### Computed density of states near the Fermi level and change in volume per atom in point defects in crystals that contain nickel

I ran PBE calculations in Quantum ESPRESSO 7.5 for 10 point defects in crystals that contain nickel, and the table gives the resulting density of states near the Fermi level and change in volume per atom.

```
crystal	crystal structure	defect	DOS within 0.4 eV of the Fermi level (states/eV per atom)	change in volume (%)
LaFeNi4	P-6m2	12.5% Co	1.17	0.032
NiS	NiAs type	16.7% Au	0.73	7.676
NiIr11	P-6m2	9.09% Cu	1.26	-1.129
LiNiO2	I4_1/amd	Zn-doped, cell of 32 atoms	0.37	2.148
Al3Ni	R-3m	16.7% Cd	0.44	5.497
Ni2PtIrSi4	Pm	25% Pd, −1% biaxial strain in the (100) plane	0.27	1.659
NiSi2	fluorite	25% Zn	0.41	7.327
NiMoSi	half-Heusler	25% Co	1.05	-0.702
Al6Ni5Rh	P4/mmm	16.7% Si	0.38	-1.226
SrNi2As2	I4/mmm	10% P, +3% biaxial strain in the (001) plane	0.58	-1.056
```

The smallest change in volume per atom belonged to Al6Ni5Rh with 16.7% Si (-1.226 %) and the largest change in volume per atom to NiS with 16.7% Au (7.676 %). Plotting the change in volume per atom against the density of states near the Fermi level for these crystals gave no clear pattern.